**A table of entropy at 298 K, elastic constant C44 and c-axis thermal expansion coefficient at 300 K for crystals of space group P4/nmm**

Here are the entropy at 298 K, elastic constant C44 and c-axis thermal expansion coefficient at 300 K I calculated for 14 crystals of space group P4/nmm, using PET-OMAD-S as implemented in UPET.

| crystal | entropy at 298 K (J/(K·mol of atoms)) | C44 (GPa) | c-axis thermal expansion coefficient at 300 K (×10⁻⁶/K) |
|---|---|---|---|
| TaSiAs | 27.23 | 99.3 | 7 |
| WMo | 31.19 | 99.2 | 5 |
| ZrSiO | 21.01 | 95.6 | 11 |
| HfSiO | 23.89 | 87.0 | 8 |
| NaLiS | 26.27 | 25.5 | 42 |
| NaZnP | 32.42 | 25.0 | 29 |
| NaZnAs | 37.38 | 21.2 | 20 |
| NaLiSe | 31.62 | 21.1 | 38 |
| NaAlSi | 28.64 | 20.1 | 29 |
| BaHI | 36.28 | 18.9 | 44 |
| KLiS | 29.44 | 16.1 | 32 |
| CsLiSe | 40.13 | 13.5 | 20 |
| KMgSb | 39.83 | 11.3 | 27 |
| KCdBi | 50.86 | 9.5 | 8 |

The highest elastic constant C44 belongs to TaSiAs and the lowest elastic constant C44 belongs to KCdBi, with values of 99.3 GPa and 9.5 GPa. The elastic constant C44 and the entropy at 298 K broadly run against each other here, so that a higher elastic constant C44 usually comes with a lower entropy at 298 K. Not every pair fits, though. NaZnAs has an elastic constant C44 of 21.2 GPa and KLiS one of 16.1 GPa, so NaZnAs is the one with the higher elastic constant C44, and still its entropy at 298 K of 37.38 J/(K·mol of atoms) is higher than the 29.44 J/(K·mol of atoms) of KLiS. The mean elastic constant C44 is 75.5 GPa for the 4 crystals that contain silicon and 26.1 GPa for all the others.